# Computed outward shift of the neighbours, maximum shift of a host atom and maximum gap near the Fermi level, point defects in crystals that contain molybdenum

Here we list 15 point defects in crystals that contain molybdenum together with their outward shift of the neighbours, maximum shift of a host atom and maximum gap near the Fermi level. The values are results of PBE+D3(BJ) calculations that we run in GPAW.

```
crystal     crystal structure                                                                                       defect  mean outward shift of neighbours (Å)  max. shift of a host atom (Å)  max. gap near the Fermi level (eV)
WMoTeSe3                 P3m1                                                   Se vacancy (site 2 of 3), cell of 23 atoms                                -0.077                           0.09                                0.28
W3MoSe4S4                  Pm                                             Se-on-W antisite (site 1 of 3), cell of 24 atoms                                 0.074                           0.15                                0.30
MoSeS                   P-6m2  Se-on-Mo antisite (next to 6 S), +0.8% biaxial strain in the (0001) plane, cell of 24 atoms                                 0.091                           0.13                                0.33
W2Mo2Se3S5                 Pm                                    S-on-Mo antisite (next to 5 S and 1 Se), cell of 24 atoms                                 0.025                           0.09                                0.34
WMoTe2S2                 P3m1                                                           W-on-Mo antisite, cell of 24 atoms                                 0.001                           0.01                                0.43
WMoSe4                   Pmma                                          Se vacancy (next to 1 Mo and 2 W), cell of 23 atoms                                -0.066                           0.08                                0.46
W3MoSeS7                 P3m1                                                                 Se vacancy, cell of 47 atoms                                -0.049                           0.06                                0.48
W3MoSe6S2                P3m1                                             S-on-Se antisite (site 3 of 6), cell of 36 atoms                                -0.033                           0.03                                0.54
WMo2S6                     Cm                                                   Mo vacancy (site 1 of 2), cell of 26 atoms                                -0.012                           0.09                                0.63
Mo2Se3S                  P3m1                                             S-on-Se antisite (site 1 of 3), cell of 24 atoms                                -0.023                           0.02                                0.70
WMoSe2S2                 P3m1                                            W-on-Mo antisite (next to 6 Se), cell of 36 atoms                                 0.005                           0.01                                0.73
W2Mo2SeS7                  Pm                                    W-on-Mo antisite (next to 5 S and 1 Se), cell of 24 atoms                                 0.002                           0.01                                0.77
W3MoTe2Se6                 Pm                                   Se-on-Te antisite (next to 2 Mo and 1 W), cell of 24 atoms                                -0.038                           0.04                                0.78
W3MoSe8                  Pmm2                                             Mo-on-W antisite (site 1 of 3), cell of 24 atoms                                -0.003                           0.01                                0.79
W3MoS8                   Pmm2                                             Mo-on-W antisite (site 1 of 3), cell of 24 atoms                                -0.002                           0.01                                0.80
```

Most crystals that have a larger maximum gap near the Fermi level show a smaller maximum shift of a host atom. One departure is seen for the Se-on-Te antisite in W3MoTe2Se6, whose maximum gap near the Fermi level of 0.78 eV is larger than the 0.43 eV of the W-on-Mo antisite in WMoTe2S2, while its maximum shift of a host atom of 0.04 Å is larger than the 0.01 Å of the W-on-Mo antisite in WMoTe2S2.